Calculated maximum atomic spin moment and maximum gap near the Fermi level for point defects in crystals that contain oxygen

The rows hold 13 point defects in crystals that contain oxygen. Their maximum atomic spin moment and maximum gap near the Fermi level are calculated values, obtained with PBEsol in GPAW. Before these calculations, each structure was relaxed with PBE.

\begin{tabular}{lrrrr}
\hline
crystal & crystal structure & defect & max. spin moment of an atom (μB) & max. gap near the Fermi level (eV) \\
\hline
AlGa3O6 & R3 & 16.7\% N & 0.28 & 1.4 \\
BiFeO3 & R3c & Si-doped, cell of 30 atoms & 3.72 & 0.3 \\
TiO2 & C2 & 25\% Al & 0.27 & 3.2 \\
Y2TaNbO8 & C2 & 12.5\% N & 0.24 & 2.5 \\
MgAlGaO4 & Imma & Na-doped, cell of 28 atoms & 0.14 & 3.3 \\
ZnWO4 & P2/c & Cu-doped, cell of 24 atoms & 0.61 & 1.6 \\
La2HfWO8 & Pc & La vacancy (site 2 of 2), cell of 23 atoms & 0.35 & 2.8 \\
GaIn3O6 & R3 & Cd-doped, cell of 40 atoms & 0.08 & 0.8 \\
HfO2 & P4\_2/nmc & Y-doped, +0.75\% biaxial strain in the (001) plane, cell of 24 atoms & 0.05 & 4.6 \\
Ba2ZrHfO6 & P4/mmm & P-doped, cell of 30 atoms & 0.25 & 1.7 \\
LiTaO3 & R3c & 12.5\% Hf & 0.06 & 3.5 \\
RbClO3 & R3m & 14.3\% Sr & 0.07 & 4.6 \\
Ba2HfTiO6 & Amm2 & 8.33\% N & 0.27 & 1.8 \\
\hline
\end{tabular}

Where the maximum gap near the Fermi level is larger, the maximum atomic spin moment is mostly smaller. Compare the La vacancy in La2HfWO8 with Cd-doped GaIn3O6. The maximum gap near the Fermi level is 2.8 eV for the La vacancy in La2HfWO8 and 0.8 eV for Cd-doped GaIn3O6. The maximum atomic spin moment is 0.35 μB and 0.08 μB. So the La vacancy in La2HfWO8 has the larger maximum gap near the Fermi level and yet the larger maximum atomic spin moment. The largest maximum atomic spin moment belongs to Si-doped BiFeO3 (3.72 μB), and the smallest maximum atomic spin moment to Y-doped HfO2 (0.05 μB).